The values in the following table, the band gaps of 14 crystals of space group P3m1 that contain nitrogen, were obtained from AM05 calculations in Quantum ESPRESSO. The crystal structures had been relaxed beforehand with a different method, PBE. The mean atomic mass in the table is not a result of the calculations but follows directly from the formula. Band gaps calculated with AM05 are usually smaller than measured ones.

```
crystal    band gap (eV)  mean atomic mass (u)
Al3BN4               4.1                  18.5
GaAl3N4              3.1                  25.8
Al2GaN3              2.7                  27.6
Al3InN4              1.3                  31.5
AlGa2N3              2.2                  34.7
Ti2NbCN2             0.0                  38.1
YGa2N3               1.2                  45.1
Y3GaN4               0.8                  49.1
Ga2InN3              0.3                  49.4
HfTi2CN2             0.0                  52.4
GaIn3N4              0.0                  58.8
AlIn2As2N            0.0                  70.1
GaIn2As2N            0.0                  77.2
In2AsN               0.0                  79.6
```

- The mean band gap is 2.2 eV for the 6 crystals that contain aluminium and 0.3 eV for those that do not.
- Crystals with a larger band gap tend to have a lower mean atomic mass.
- Ga2InN3 and Ti2NbCN2 provide a counterexample. The band gap of Ga2InN3 is larger (0.3 eV against 0.0 eV), but the mean atomic mass of Ga2InN3 is higher (49.4 u against 38.1 u).